Crystals of three elements and their calculated volume per atom, density and minimum direct gap

The table summarizes the volume per atom, density and minimum direct gap computed for 15 crystals of three elements, using the PBEsol+D3 method as implemented in SIESTA.

```json
[
  {"crystal": "ZnSnP2", "structure": "I-42d", "volume per atom (Å³)": 22.094, "density (g/cm³)": 4.62, "minimum direct gap (eV)": 1.005},
  {"crystal": "InCuO2", "structure": "R-3m", "volume per atom (Å³)": 13.697, "density (g/cm³)": 6.38, "minimum direct gap (eV)": 0.622},
  {"crystal": "Mg5ZnS6", "structure": "Cmmm", "volume per atom (Å³)": 17.126, "density (g/cm³)": 3.06, "minimum direct gap (eV)": 1.762},
  {"crystal": "Na2SiO3", "structure": "Cmc2_1", "volume per atom (Å³)": 12.607, "density (g/cm³)": 2.68, "minimum direct gap (eV)": 4.354},
  {"crystal": "LaAlO3", "structure": "cubic perovskite", "volume per atom (Å³)": 10.667, "density (g/cm³)": 6.66, "minimum direct gap (eV)": 3.538},
  {"crystal": "Ga2SeS", "structure": "P6_3mc", "volume per atom (Å³)": 22.522, "density (g/cm³)": 4.62, "minimum direct gap (eV)": 1.157},
  {"crystal": "Al2Ga3As5", "structure": "R3m", "volume per atom (Å³)": 22.850, "density (g/cm³)": 4.63, "minimum direct gap (eV)": 0.917},
  {"crystal": "GaCuO2", "structure": "R-3m", "volume per atom (Å³)": 10.824, "density (g/cm³)": 6.34, "minimum direct gap (eV)": 1.645},
  {"crystal": "BaSnF4", "structure": "P4/nmm", "volume per atom (Å³)": 16.591, "density (g/cm³)": 5.54, "minimum direct gap (eV)": 3.414},
  {"crystal": "MgCO3", "structure": "R-3c", "volume per atom (Å³)": 9.226, "density (g/cm³)": 3.04, "minimum direct gap (eV)": 5.500},
  {"crystal": "NaNO2", "structure": "Imm2", "volume per atom (Å³)": 12.877, "density (g/cm³)": 2.22, "minimum direct gap (eV)": 2.481},
  {"crystal": "Al2BP3", "structure": "P3m1", "volume per atom (Å³)": 17.404, "density (g/cm³)": 2.51, "minimum direct gap (eV)": 1.222},
  {"crystal": "LiAsI4", "structure": "C2/m", "volume per atom (Å³)": 31.548, "density (g/cm³)": 5.17, "minimum direct gap (eV)": 1.372},
  {"crystal": "BiSI", "structure": "Pnma", "volume per atom (Å³)": 28.307, "density (g/cm³)": 7.19, "minimum direct gap (eV)": 1.572},
  {"crystal": "In4Se3S", "structure": "R3m", "volume per atom (Å³)": 28.032, "density (g/cm³)": 5.39, "minimum direct gap (eV)": 0.309}
]
```

A broad inverse correlation between volume per atom and minimum direct gap is observed, with a larger volume per atom mostly going together with a smaller minimum direct gap. This tendency is not followed by BiSI and InCuO2. Although the volume per atom of BiSI is larger (28.307 Å³ against 13.697 Å³), its minimum direct gap of 1.572 eV is larger than the 0.622 eV of InCuO2. When the crystals are divided according to whether they contain oxygen, mean minimum direct gaps of 3.023 eV (for the 6 that do) and 1.414 eV (for the others) are obtained.